Crystals that contain molybdenum, computed formation energy and density

This table covers 8 crystals that contain molybdenum. The columns give formation energy and density, calculated with MACE-MPA-0 in MACE 0.3.16.

```
crystal,structure,formation energy (eV/atom),density (g/cm³)
AlMo4S8,F-43m,-0.8475,4.70
Ti2WMoC2,P3m1,-0.5033,8.94
Ta3Co7Mo3,R3m,-0.1782,12.15
WMoSbAsP2,Pm,-0.1309,8.74
Ni4Mo,I4/m,-0.0784,9.34
MoSnBr2N2,P-6m2,-0.0404,4.96
AlMo3,R-3m,-0.0374,8.47
NiMo2,fluorite,0.6736,8.82
```

The density is highest for Ta3Co7Mo3 (12.15 g/cm³) and lowest for AlMo4S8 (4.70 g/cm³). The formation energy varies without clear relation to the density. Compare WMoSbAsP2 and NiMo2. The density is 8.74 g/cm³ and 8.82 g/cm³, nearly equal. The formation energy is -0.1309 eV/atom and 0.6736 eV/atom, clearly different.

The calculations say nothing about whether each crystal can be made. Some of them exist only on paper.